**Crystals of space group I-42d that contain selenium and their lattice parameter c and density**

We calculated the lattice parameter c and density of 9 crystals of space group I-42d that contain selenium at the r2SCAN level with VASP 6.6.1. The values are listed in the table below.

<table>
<tr><th>crystal</th><th>c (Å)</th><th>density (g/cm³)</th></tr>
<tr><td>KGaSe2</td><td>8.7178</td><td>3.84</td></tr>
<tr><td>GeSe2</td><td>9.5352</td><td>4.53</td></tr>
<tr><td>Cd2TeSe</td><td>12.6868</td><td>5.61</td></tr>
<tr><td>AlAuSe2</td><td>11.1380</td><td>6.56</td></tr>
<tr><td>Ga2SiSe</td><td>11.4846</td><td>4.42</td></tr>
<tr><td>ScCuSe2</td><td>11.8204</td><td>4.56</td></tr>
<tr><td>LiGaSe2</td><td>10.8191</td><td>4.17</td></tr>
<tr><td>AlCuSe2</td><td>11.0399</td><td>4.77</td></tr>
<tr><td>LiAlSe2</td><td>10.7536</td><td>3.44</td></tr>
</table>

On the whole, the lattice parameter c tends to be larger where the density is higher. GeSe2 and LiGaSe2 provide a counterexample. The density of GeSe2 is higher (4.53 g/cm³ against 4.17 g/cm³), but the lattice parameter c of GeSe2 is smaller (9.5352 Å against 10.8191 Å). A similar density does not imply a similar lattice parameter c: GeSe2 and ScCuSe2 have a density of 4.53 g/cm³ and 4.56 g/cm³ respectively, whereas their lattice parameters c are 9.5352 Å and 11.8204 Å.